Calculated mean nearest-neighbour distance and density for crystals of 5 elements

The table lists 13 crystals of 5 elements. For each, it gives the mean nearest-neighbour distance and density. All values were calculated with r2SCAN+D3(BJ) in the unnamed code.

| crystal | mean nearest-neighbour distance (Å) | density (g/cm³) |
|---|---|---|
| ZnH10C10Br4N2 (P2_1/c) | 1.34 | 2.47 |
| ZnH10C10I4N2 (P2_1/c) | 1.37 | 2.84 |
| H2C9S2Br2N2 (P-1) | 1.39 | 2.46 |
| ZnAl3GaCdO8 (R3m) | 1.94 | 5.35 |
| BaCaAlRuO6 (F-43m) | 2.08 | 5.78 |
| CaCdCu2Sn4O8 (I4mm) | 2.10 | 6.31 |
| Ba2SrCaNb2O9 (P-3m1) | 2.15 | 5.36 |
| Nb2WMoSe4S4 (Pm) | 2.46 | 6.29 |
| Zn3Hg3Te2Se3S (P31m) | 2.49 | 6.84 |
| Ga6In6Sb9As2P (P1) | 2.58 | 5.59 |
| ZrHf2Te2Se2S2 (C2) | 2.64 | 6.32 |
| ZrHf3Te4Se3S (Cm) | 2.71 | 6.94 |
| Sb2As2Te3Se2S (C2/m) | 2.72 | 5.85 |

The density and the mean nearest-neighbour distance tend to rise together. A higher density usually comes with a larger mean nearest-neighbour distance. Some crystals may not follow. Not every pair fits. CaCdCu2Sn4O8 has the higher density, 6.31 g/cm³ compared with 5.59 g/cm³ for Ga6In6Sb9As2P. Its mean nearest-neighbour distance, 2.10 Å, is smaller than the 2.58 Å of Ga6In6Sb9As2P. Among these crystals, Sb2As2Te3Se2S has the largest mean nearest-neighbour distance. ZnH10C10Br4N2 has the smallest one.